### Change in volume per atom and distance to the site's neighbours of point defects in crystals that contain germanium from calculation

Below are 13 point defects in crystals that contain germanium. Their change in volume per atom and distance to the site's neighbours come from LDA calculations carried out in CP2K 2026.2.

| crystal | crystal structure | defect | change in volume (%) | mean distance to neighbours (Å) |
|---|---|---|---|---|
| SiGeSn | P3m1 | 25% Ga | -3.4 | 2.449 |
| Si4Ge3C | R3m | 25% In | 6.4 | 2.600 |
| Si13Ge | R3m | 7.69% P | -1.2 | 2.291 |
| Ge | R-3m | 12.5% Ga, +1.6% biaxial strain in the (111) plane | -0.4 | 2.472 |
| GeSb2Te3S | R3m | Cl-doped, cell of 28 atoms | 1.2 | 2.940 |
| Si4Ge3 | Imm2 | As-doped, cell of 28 atoms | 0.3 | 2.418 |
| ZnCu2GeSe4 | I-4 | B-doped, cell of 32 atoms | -1.9 | 2.111 |
| LaCu2Ge2 | I4/mmm | 25% Si | -1.3 | 2.370 |
| GeBi2Sb2Te7 | P3m1 | 25% Pb | 0.0 | 3.158 |
| SiGe2 | F222 | 12.5% As, −1% biaxial strain in the (110) plane | 0.1 | 2.430 |
| Si7Ge | Pm | N-doped, cell of 32 atoms | -4.5 | 1.964 |
| Si9Ge | Cm | 11.1% B | -8.9 | 2.043 |
| Si7Ge3 | Cm | B-doped, cell of 30 atoms | -3.1 | 2.046 |

The distance to the site's neighbours and the change in volume per atom tend to rise together: a larger distance to the site's neighbours usually means a larger change in volume per atom. SiGeSn with 25% Ga and Si13Ge with 7.69% P go against this tendency: SiGeSn with 25% Ga has the larger distance to the site's neighbours (2.449 Å against 2.291 Å), yet its change in volume per atom, -3.4 %, is smaller than that of Si13Ge with 7.69% P, -1.2 %. Averaged over the 8 crystals that contain silicon, the distance to the site's neighbours is 2.280 Å. For the remaining crystals the mean is 2.610 Å.